**Films with (100) faces, ionisation energy, electron affinity and minimum direct gap**

This entry lists 10 films with (100) faces together with their ionisation energy, electron affinity and minimum direct gap, which I obtained from r2SCAN calculations in GPAW 26.7.0. I used structures relaxed with PBE as input for these calculations.

```
crystal         crystal structure              film  ionisation energy (eV)  electron affinity (eV)  minimum direct gap (eV)
Ga5AsP4(100)                 Imm2             3.9 Å                    5.81                     3.6                     2.18
SiGe(100)                    Pnma  16.3 Å, H-capped                    4.46                     3.7                     0.71
GaAlAs2(100)               Pmn2_1             8.1 Å                    5.65                     3.8                     2.06
Pb6SeS5(100)                 C2/m            19.2 Å                    4.41                     4.0                     0.40
AlGa2As2P(100)               Imm2             8.0 Å                    5.51                     4.0                     1.65
Al4GaAs5(100)                Imm2             8.1 Å                    5.58                     4.1                     1.52
Al2GaAs3(100)                Imm2            10.2 Å                    5.49                     4.3                     1.55
AlGa2P2N(100)                Imm2             7.3 Å                    5.37                     4.6                     0.77
HfSiSe(100)                P4/nmm             7.1 Å                    5.03                     4.7                     0.36
GeO2(100)                  rutile             4.5 Å                    9.02                     6.1                     3.13
```

Of all entries, GeO2(100) comes out with the largest minimum direct gap (3.13 eV), while HfSiSe(100) has the smallest (0.36 eV). Crystals with a larger minimum direct gap mostly have a higher ionisation energy as well, though not without exceptions. SiGe(100) does not fit this: its minimum direct gap is larger than that of HfSiSe(100) (0.71 eV against 0.36 eV), yet its ionisation energy is lower (4.46 eV against 5.03 eV).